For 7 crystals that contain copper I ran rVV10 calculations in Quantum ESPRESSO. The table gives the resulting density of states near the Fermi level and volume per atom.

```
crystal,DOS within 0.2 eV of the Fermi level (states/eV per atom),volume per atom (Å³)
ZrCu (CsCl type),1.4,17.68
Mg2Cu (antifluorite),0.5,20.63
Al4Ni3Cu (R-3m),0.3,12.49
AlCu (R-3m),0.3,13.85
Al2Cu (CdI2 type),0.3,14.77
ZnCu (CsCl type),0.3,13.21
CuAg2Sn (Heusler),0.2,18.27
```

- Mg2Cu has the largest volume per atom in the table, 20.63 Å³. Al4Ni3Cu has the smallest, 12.49 Å³.
- The density of states near the Fermi level does not track the volume per atom here, as far as I can see.
- I split the table: 3 crystals contain aluminium, with a mean volume per atom of 13.70 Å³. The rest have a mean of 17.45 Å³.